# Films with (001) faces: calculated mean nearest-neighbour distance and electron affinity

The table below collects the mean nearest-neighbour distance and electron affinity of 13 films with (001) faces, all of which were calculated at the r2SCAN+D3(BJ) level with the unnamed code.

| crystal | crystal structure | film | mean nearest-neighbour distance (Å) | electron affinity (eV) |
|---|---|---|---|---|
| SnO2(001) | rutile | 9.7 Å | 1.997 | 5.6 |
| CO2(001) | P4_12_12 | 12.7 Å | 1.338 | 3.1 |
| Ag2CO3(001) | P2_1/m | 4.9 Å | 1.554 | 4.1 |
| HfO2(001) | P2_1/c | 7.9 Å | 1.986 | 2.8 |
| Na2Be2O3(001) | P2_1/c | 4.9 Å | 1.762 | 1.3 |
| SiO2(001) | rutile | 6.7 Å | 1.695 | 3.8 |
| Ag2SeO4(001) | Fddd | 9.4 Å | 1.864 | 5.3 |
| Ca2PN3(001) | Cmce | 11.2 Å | 1.873 | 1.3 |
| ScN(001) | rock salt | 6.8 Å | 2.195 | 3.1 |
| BaTiS4(001) | C2/c | 8.3 Å | 2.315 | 3.8 |
| LaSbO4(001) | Pbcn | 7.7 Å | 2.002 | 3.7 |
| Li9Bi2Sb(001) | Immm | 14.0 Å | 2.748 | 2.8 |
| Sr5TeSe4(001) | I4/m | 12.6 Å | 3.104 | 2.2 |

The electron affinities do not follow the mean nearest-neighbour distances in any recognisable way across these crystals.